## Table of density of states near the Fermi level, volume per atom and Fermi velocity for crystals of two elements

Calculated values of the density of states near the Fermi level, volume per atom and Fermi velocity for 9 crystals of two elements are collected in the table. The calculations used rSCAN in GPAW 26.7.0.

| crystal | structure | DOS within 0.2 eV of the Fermi level (states/eV per atom) | volume per atom (Å³) | mean Fermi velocity (×10⁵ m/s) |
|---|---|---|---|---|
| NiO | zinc blende | 0.737 | 10.950 | 2.0 |
| ZrCu | CsCl type | 1.368 | 17.190 | 3.0 |
| FeO | rock salt | 0.585 | 9.759 | 3.4 |
| SiSn | P-3m1 | 0.216 | 26.873 | 4.4 |
| AuPt | R-3m | 0.530 | 16.467 | 7.0 |
| ZrRu | CsCl type | 0.277 | 17.241 | 7.1 |
| InTe | rock salt | 0.478 | 30.206 | 9.5 |
| PbBi | P4/mmm | 0.494 | 31.773 | 11.7 |
| MgAg | CsCl type | 0.277 | 18.088 | 13.3 |

Of all the crystals listed, PbBi has the largest volume per atom (31.773 Å³) and FeO the smallest (9.759 Å³). A larger volume per atom mostly goes with a higher Fermi velocity in this table. The tendency does not hold for SiSn and ZrRu: SiSn has the larger volume per atom, 26.873 Å³ against 17.241 Å³, but a lower Fermi velocity, 4.4 ×10⁵ m/s against 7.1 ×10⁵ m/s.